The net spin moments per atom of crystals of four elements

For a first look at crystals of four elements, the table shows the net spin moments per atom of 15 of them, as calculated with rev-vdW-DF2 in VASP 6.6.1. Keep in mind that the structures were first relaxed with PBE+D3(BJ), and only then were the values calculated with another method. One column is different from the rest: the mean atomic mass follows from the formula and is not a calculated result.

```
crystal            net moment per atom (μB)  mean atomic mass (u)
ReSnTe2S2 (P-6m2)                      0.00                104.04
MgTiP2Te6 (C2)                         0.05                 89.97
VBiAs2Cl2 (P-6m2)                      0.15                 80.11
VWSe2S2 (P3m1)                         0.13                 76.14
NbReW2S8 (P3m1)                        0.01                 75.27
VReSeS3 (P3m1)                         0.13                 68.72
VSnSe2S2 (P3m1)                        0.17                 65.29
NbFeW2S8 (P3m1)                        0.11                 64.41
NbMnW2S8 (P3m1)                        0.09                 64.33
NbVW2S8 (P3m1)                         0.07                 64.00
MgTiP2Se6 (C2)                         0.10                 60.79
Ti2ReWS8 (P3m1)                        0.04                 60.19
TiReMo2S8 (P3m1)                       0.04                 56.87
VMoSeS3 (P3m1)                         0.13                 53.67
NbVSnS6 (Cm)                           0.09                 50.55
```

The largest net spin moment per atom belongs to VSnSe2S2 (0.17 μB), and the smallest to ReSnTe2S2 (0.00 μB). Knowing the net spin moment per atom of a crystal here does not tell you much about its mean atomic mass. Averaged over the 7 crystals that contain vanadium, the net spin moment per atom is 0.12 μB. Over all the others, it is 0.06 μB. Calculations of this kind say nothing about whether each of these crystals can be made, and some of them exist only on paper.